The table below lists the transverse speed of sound and maximum zone-centre phonon frequency without LO shift of 18 crystals of space group P2/m, calculated with SevenNet-0 in SevenNet 0.13.0.

| crystal | transverse speed of sound (km/s) | max. phonon at Γ, no LO shift (cm⁻¹) |
|---|---|---|
| ScInO3 | 2.426 | 580 |
| Mn3Al6NiCu2 | 2.763 | 346 |
| Hf2GeSnO8 | 3.412 | 757 |
| ZrHf2NbN4 | 2.876 | 524 |
| FeCo3 | 2.977 | 301 |
| FeNiPtIr | 1.887 | 211 |
| NbW3 | 1.588 | 190 |
| TiTa7 | 0.821 | 151 |
| Hf2TiVO8 | 3.510 | 751 |
| Mg3CdO4 | 3.762 | 580 |
| LaScO3 | 2.636 | 576 |
| Mg2ZnCd3Se6 | 1.810 | 260 |
| Ni3Ag3Au2Sn4 | 0.986 | 185 |
| TaW3 | 1.578 | 156 |
| Si2GeSnO8 | 4.975 | 870 |
| CoNi2Pt | 2.331 | 262 |
| La4SeSO4 | 2.657 | 422 |
| ScInCu2O4 | 2.450 | 664 |

As a rule, the transverse speed of sound tends to be higher where the maximum zone-centre phonon frequency without LO shift is higher. An example that does not fit is ScInO3, whose maximum zone-centre phonon frequency without LO shift (580 cm⁻¹) is higher than that of FeCo3 (301 cm⁻¹), although its transverse speed of sound (2.426 km/s) is lower than that of FeCo3 (2.977 km/s). At the top of the range in maximum zone-centre phonon frequency without LO shift sits Si2GeSnO8 with 870 cm⁻¹, and at the bottom TiTa7 with 151 cm⁻¹. Averaged over the 8 crystals that contain oxygen, the maximum zone-centre phonon frequency without LO shift is 650 cm⁻¹. For the rest it is 259 cm⁻¹.